The lattice parameter c, density and volume per atom of 8 crystals of space group I-42m that contain oxygen, calculated at the PBEsol+U level with VASP 6.6.1, are listed in the table.

| crystal | c (Å) | density (g/cm³) | volume per atom (Å³) |
|---|---|---|---|
| AlCd2AgO4 | 8.919 | 6.2 | 14.28 |
| Be3HgO4 | 7.954 | 6.7 | 8.99 |
| Be3CdO4 | 7.844 | 4.8 | 8.75 |
| Be3CoO4 | 7.832 | 3.9 | 7.95 |
| MgBe3O4 | 7.802 | 3.0 | 7.97 |
| Cu2SiO4 | 6.322 | 4.6 | 11.34 |
| Cu2SnO4 | 6.007 | 6.1 | 12.05 |
| Cu2GeO4 | 5.922 | 5.5 | 11.38 |

- Crystals with a larger volume per atom tend to show a higher density as well.
- This tendency is not followed by Cu2SnO4 and Be3HgO4. Although the volume per atom of Cu2SnO4 is larger (12.05 Å³ against 8.99 Å³), its density of 6.1 g/cm³ is lower than the 6.7 g/cm³ of Be3HgO4.
- The relation used for the density is the mean atomic mass divided by the volume per atom. A result in u/Å³ is converted to g/cm³ by a factor of 1.6605.